Results for crystals that contain tin: Debye temperature, Young's modulus, Poisson's ratio and band gap

For 7 crystals that contain tin, the Debye temperature, Young's modulus, Poisson's ratio and band gap were calculated with LDA using VASP, and the results are given below.

| crystal | elastic Debye temperature (K) | Young's modulus (GPa) | Poisson's ratio | band gap (eV) |
|---|---|---|---|---|
| LiAuSn2 (P-3m1) | 174 | 47.84 | 0.32 | 0.00 |
| LaSn3 (Cu3Au type) | 235 | 89.12 | 0.28 | 0.00 |
| Sn2SeS (R-3m) | 276 | 87.80 | 0.27 | 0.00 |
| Sn4SeS7 (R3m) | 283 | 68.83 | 0.24 | 0.72 |
| ZnSnN2 (P2_1/c) | 413 | 149.98 | 0.33 | 0.21 |
| BaSn2PbO6 (P4/mmm) | 471 | 242.00 | 0.26 | 1.35 |
| BaCaSn2O6 (P4/mmm) | 529 | 232.76 | 0.27 | 1.56 |

Crystals with a larger band gap tend to have a higher Debye temperature as well. An exception to this tendency is Sn4SeS7: its band gap is larger than that of ZnSnN2 (0.72 eV against 0.21 eV), yet its Debye temperature is lower (283 K against 413 K).